Minimum direct gap and electron affinity of sheets that contain selenium

This record gives calculated minimum direct gap and electron affinity for 12 sheets that contain selenium. The calculations were run in Quantum ESPRESSO with rev-vdW-DF2.

\begin{tabular}{lrrr}
\hline
crystal & form & minimum direct gap (eV) & electron affinity (eV) \\
\hline
WSe2 & parallel, Se over Se & 1.61 & 3.9 \\
GaSe & parallel, Se over Se & 1.60 & 4.3 \\
PtSe2 & single layer & 1.50 & 4.6 \\
AlIn2Se3 & 2 layers & 1.39 & 4.5 \\
PdSeO3 & single layer & 1.29 & 4.3 \\
GeSn2Se6 & single layer & 0.79 & 5.6 \\
Sn3Se2S4 & 2 layers & 0.76 & 5.5 \\
Ge2Sb2Se5 & single layer & 0.74 & 4.9 \\
ZrHfSe3S & single layer & 0.59 & 5.4 \\
SnAsSe3 & 2 layers & 0.58 & 4.9 \\
ZrHf3Se8 & single layer & 0.55 & 5.2 \\
Bi2Se3 & 3 layers & 0.40 & 5.4 \\
\hline
\end{tabular}

The largest minimum direct gap in the table belonged to WSe2, at 1.61 eV, and the smallest to Bi2Se3, at 0.40 eV. Crystals with a larger electron affinity generally had a smaller minimum direct gap. The trend did not hold for GeSn2Se6 compared with SnAsSe3. Although GeSn2Se6 had the larger electron affinity (5.6 eV versus 4.9 eV), its minimum direct gap (0.79 eV) was larger than that of SnAsSe3 (0.58 eV).